## Calculated maximum shift of a host atom and outward shift of the neighbours of point defects in crystals that contain arsenic

For each of 12 point defects in crystals that contain arsenic, the table gives maximum shift of a host atom and outward shift of the neighbours. Values are results of PBEsol calculations carried out with VASP.

| crystal | crystal structure | defect | max. shift of a host atom (Å) | mean outward shift of neighbours (Å) |
|---|---|---|---|---|
| Al3AsP2 | P3m1 | Al-on-P antisite (site 2 of 2), −1.2% biaxial strain in the (0001) plane, cell of 24 atoms | 0.26 | 0.160 |
| AlGa2As2P | Imm2 | Al-on-Ga antisite, cell of 30 atoms | 0.01 | 0.004 |
| BaPd2As2 | P4/mmm | Ba vacancy, cell of 29 atoms | 0.08 | -0.013 |
| LaOs4As12 | Im-3 | Os vacancy, cell of 33 atoms | 0.05 | -0.047 |
| Al2Ga4As3P3 | P3m1 | P-on-As antisite (site 3 of 3), cell of 36 atoms | 0.07 | -0.068 |
| SrAg4SbAs | R3m | As-on-Sb antisite, cell of 28 atoms | 0.25 | -0.165 |
| Al3In3As2P4 | Cm | P vacancy (site 3 of 4), cell of 35 atoms | 0.43 | -0.234 |
| AlAsO4 | I-4 | O vacancy, cell of 29 atoms | 0.55 | -0.246 |
| AlGa2AsN2 | P3m1 | As vacancy, cell of 23 atoms | 0.40 | -0.337 |
| Al7Sb3As4 | R3m | Al vacancy (site 2 of 7), cell of 41 atoms | 0.43 | -0.380 |
| Al2SbAs | P3m1 | As vacancy, cell of 35 atoms | 1.20 | -0.407 |
| Ga2In3As5 | R3m | In vacancy (site 2 of 3), cell of 29 atoms | 0.47 | -0.427 |

The As vacancy in Al2SbAs has the largest maximum shift of a host atom in this set (1.20 Å). The smallest value is that of the Al-on-Ga antisite in AlGa2As2P (0.01 Å). There is a tendency for the maximum shift of a host atom to be smaller in crystals whose outward shift of the neighbours is larger, with some exceptions.

The tendency does not hold for the Al-on-P antisite in Al3AsP2 compared with the Os vacancy in LaOs4As12. With a larger outward shift of the neighbours (0.160 Å, against -0.047 Å for the Os vacancy in LaOs4As12), the Al-on-P antisite in Al3AsP2 has a larger maximum shift of a host atom, 0.26 Å against 0.05 Å. The mean maximum shift of a host atom is 0.63 Å over the 3 crystals that contain antimony and 0.26 Å over all other entries.